Using MACE and MACE-MPA-0, we calculated the transverse speed of sound, longitudinal speed of sound and density of 14 crystals that contain palladium, and the table that follows lists them for each crystal.

| crystal | structure | transverse speed of sound (km/s) | longitudinal speed of sound (km/s) | density (g/cm³) |
|---|---|---|---|---|
| CoPdSi2 | Pmn2_1 | 3.2 | 6.19 | 6.962 |
| CoPdSi2 | Pmc2_1 | 3.2 | 6.02 | 7.006 |
| CoNi2Pd | Cmmm | 3.1 | 5.74 | 9.593 |
| Ti2CoPdSi4 | Pm | 3.0 | 6.02 | 5.314 |
| PdIr3 | Cu3Au type | 2.8 | 5.24 | 19.539 |
| Co3PdSiGe | Pmma | 2.8 | 5.66 | 8.632 |
| CoPd8 | I4/mmm | 2.2 | 4.52 | 11.161 |
| Ni2PdPtGe4 | Pm | 2.2 | 4.38 | 9.648 |
| Pd2PtRuGe4 | Pm | 2.1 | 4.38 | 10.241 |
| NiCuPdSn | Pmn2_1 | 2.1 | 4.42 | 9.916 |
| AgPd | P4/mmm | 1.9 | 3.82 | 10.657 |
| CsPd2O3 | R-3m | 1.8 | 3.70 | 5.610 |
| PdPt3Se8 | R-3 | 1.8 | 3.73 | 9.147 |
| Th2Au3Pd | P-6m2 | 1.1 | 3.01 | 14.170 |

Of all the crystals here, CoPdSi2 (Pmn2_1) has the highest longitudinal speed of sound (6.19 km/s), while Th2Au3Pd has the lowest (3.01 km/s). Crystals with a higher transverse speed of sound tend to have a higher longitudinal speed of sound as well. You can see an exception in Ni2PdPtGe4 and NiCuPdSn: Ni2PdPtGe4 has the higher transverse speed of sound of the two, 2.2 km/s compared with 2.1 km/s, and still its longitudinal speed of sound (4.38 km/s) is lower than that of NiCuPdSn (4.42 km/s).